## Table of minimum direct gap, volume per atom and density for crystals of space group Cmcm

I ran PBE calculations in the unnamed code for 9 crystals of space group Cmcm, and the table collects the resulting minimum direct gap, volume per atom and density.

| crystal | minimum direct gap (eV) | volume per atom (Å³) | density (g/cm³) |
|---|---|---|---|
| Au2S | 0.509 | 26.3 | 8.965 |
| PbSbClO2 | 1.978 | 19.7 | 6.678 |
| YGa2N3 | 0.655 | 11.8 | 6.332 |
| TaAgO3 | 1.918 | 17.8 | 6.287 |
| Te6Br2O11 | 2.546 | 18.0 | 5.335 |
| YAl2N3 | 2.063 | 11.0 | 4.640 |
| Na2WO4 | 4.604 | 15.9 | 4.392 |
| KTaO3 | 4.143 | 20.5 | 4.340 |
| Na2SO4 | 5.139 | 13.1 | 2.578 |

At the top end of the minimum direct gap column sits Na2SO4 with 5.139 eV. At the bottom end sits Au2S with 0.509 eV. In most cases, a crystal whose minimum direct gap is larger has a density that is lower. PbSbClO2 goes against this. Its minimum direct gap is larger than that of YGa2N3 (1.978 eV against 0.655 eV), yet its density is higher (6.678 g/cm³ against 6.332 g/cm³).